**Calculated values of Poisson's ratio and Debye temperature for crystals of space group Fmm2**

Using UPET 0.3.1, PET-MAD-S 1.6 calculations were carried out for 14 crystals of space group Fmm2. The table holds their calculated Poisson's ratio and Debye temperature.

| crystal | Poisson's ratio | elastic Debye temperature (K) |
|---|---|---|
| Na2HgSnTe2S2 | 0.39 | 130 |
| Cs2PtH3F3 | 0.32 | 151 |
| Ag2HgSnTe2S2 | 0.38 | 155 |
| Zn3CdTe2Se2 | 0.30 | 224 |
| AlIn3Sb2P2 | 0.29 | 253 |
| TiZnCu2Se2S2 | 0.38 | 253 |
| ZnCu2SnSe2S2 | 0.32 | 276 |
| Cu12Sn3Sb | 0.35 | 277 |
| Ta2W2Mo | 0.30 | 293 |
| Sc3AlGa4P8 | 0.36 | 320 |
| ZrTa2MoSi2 | 0.25 | 395 |
| Si9Ge2Sn | 0.27 | 414 |
| Mg2Ge2SeC2S | 0.27 | 436 |
| Ta2W2CN3 | 0.24 | 515 |

Across the table, the Debye temperature ranged from 130 K for Na2HgSnTe2S2 to 515 K for Ta2W2CN3. In general, the Poisson's ratio was lower where the Debye temperature was higher.

Sc3AlGa4P8 (Debye temperature 320 K, Poisson's ratio 0.36) and Zn3CdTe2Se2 (Debye temperature 224 K, Poisson's ratio 0.30) did not fit: the crystal with the higher Debye temperature had the higher Poisson's ratio. Likewise, TiZnCu2Se2S2 showed the higher Debye temperature (253 K, compared with 151 K for Cs2PtH3F3), while its Poisson's ratio was higher (0.38, compared with 0.32). These calculations did not show whether all of these crystals can be made, and some exist only on paper.